## Computed substitution energy and distance to the site's neighbours across point defects in crystals that contain selenium

For 9 point defects in crystals that contain selenium, we calculated substitution energy and distance to the site's neighbours with MACE-MPA-0, using MACE. The results are given in the following table.

| crystal | crystal structure | defect | substitution energy (eV) | mean distance to neighbours (Å) |
|---|---|---|---|---|
| ZnCdSeS | P3m1 | Al-doped, cell of 36 atoms | −0.05 | 2.377 |
| ZnCuAgSnSe4 | I-4 | Ge-doped, cell of 32 atoms | 0.42 | 2.462 |
| GaSe | – | Zn-doped, sheet, cell of 36 atoms | 0.22 | 2.501 |
| Mn2ZnSe4 | I4_1/amd | Mg-doped, cell of 28 atoms | −0.86 | 2.572 |
| Ga4Se3S | – | Cd-doped, sheet, cell of 32 atoms | 0.72 | 2.664 |
| BiSbSe3 | – | Ti-doped, sheet, cell of 20 atoms | −1.47 | 2.671 |
| TiSe2 | – | Zr-doped, sheet, cell of 36 atoms | −0.53 | 2.689 |
| NbSeS | – | Bi-doped, sheet, cell of 36 atoms | 1.26 | 3.059 |
| Bi2Sb2Te4SeS | – | Pb-doped, sheet, cell of 20 atoms | −0.29 | 3.200 |

Of all entries, Ti-doped BiSbSe3 shows the lowest substitution energy, −1.47 eV, and Bi-doped NbSeS the highest, 1.26 eV. For these crystals, knowing the distance to the site's neighbours says little about the substitution energy. The 4 crystals that contain sulfur have a mean substitution energy of 0.41 eV, the others one of −0.44 eV.

All defects considered are neutral. Their energies are given for atoms exchanged with the pure elements.